**Summary of maximum atomic spin moment and gap between filled and empty levels across point defects in crystals that contain calcium**

You'll find 9 point defects in crystals that contain calcium listed below together with their maximum atomic spin moment and gap between filled and empty levels, each calculated with HSE06@PBE using GPAW. The structures had already been relaxed with r2SCAN before any of these calculations.

| crystal | crystal structure | defect | max. spin moment of an atom (μB) | gap between filled and empty levels (eV) |
|---|---|---|---|---|
| CaMo2PbO8 | I-4 | 12.5% Cl | 0.7 | 1.8 |
| SrCa3F8 | Pm-3m | 6.25% O | 0.5 | 3.5 |
| CaSeO4 | I4_1/a | Se vacancy, cell of 23 atoms | 0.3 | 2.5 |
| CaZn3O4 | Amm2 | 12.5% N | 0.3 | 2.4 |
| CaCO3 | R-3c | F-doped, cell of 40 atoms | 0.3 | 1.9 |
| CaMgC2O6 | R-3 | Al-doped, cell of 40 atoms | 0.2 | 1.1 |
| K2CaC2O6 | R-3m | 25% Sr | 0.1 | 1.8 |
| CaH2CClO3 | C2/m | La-doped, cell of 32 atoms | 0.1 | 1.3 |
| CaBr2 | P4_2/mnm | Br vacancy, cell of 23 atoms | 0.0 | 1.0 |

In most cases a larger gap between filled and empty levels goes with a larger maximum atomic spin moment, although there are exceptions. There are exceptions, such as the Se vacancy in CaSeO4 compared with CaMo2PbO8 with 12.5% Cl. The gap between filled and empty levels is larger for the Se vacancy in CaSeO4, at 2.5 eV rather than 1.8 eV, and yet the maximum atomic spin moment is smaller, at 0.3 μB rather than 0.7 μB. CaMo2PbO8 with 12.5% Cl has the largest maximum atomic spin moment in the table, at 0.7 μB, and the Br vacancy in CaBr2 the smallest, at 0.0 μB.